### Results for the mean nearest-neighbour distance and density of crystals of space group Pm-3m that contain sulfur

The table lists the mean nearest-neighbour distance and density of 9 crystals of space group Pm-3m that contain sulfur, calculated with rev-vdW-DF2 in CP2K 2026.2. Values of the mean atomic mass were taken from the formula of each crystal rather than from the calculations.

\begin{tabular}{lrrr}
\hline
crystal & mean atomic mass (u) & mean nearest-neighbour distance (Å) & density (g/cm³) \\
\hline
Lu4Se3S & 121.1 & 2.7720 & 9.4 \\
La4Se3S & 103.1 & 3.0248 & 6.2 \\
Zr4Se3S & 79.2 & 2.7062 & 6.6 \\
CaPb3S4 & 98.7 & 2.9830 & 6.2 \\
S & 32.1 & 2.5884 & 3.1 \\
Ca3PbS4 & 57.0 & 2.8939 & 3.9 \\
Pb4Te3S & 155.5 & 3.2439 & 7.6 \\
Pb4TeS3 & 131.6 & 3.1094 & 7.3 \\
Sc4Se3S & 56.1 & 2.6954 & 4.8 \\
\hline
\end{tabular}

Among these crystals, the mean nearest-neighbour distance was largest for Pb4Te3S, with 3.2439 Å, and smallest for S, with 2.5884 Å. The data showed a general tendency for the mean nearest-neighbour distance to be larger where the mean atomic mass was higher. Against this tendency, the mean atomic mass of Lu4Se3S (121.1 u) exceeded that of CaPb3S4 (98.7 u), while the mean nearest-neighbour distance of Lu4Se3S, at 2.7720 Å, was smaller than that of CaPb3S4, at 2.9830 Å.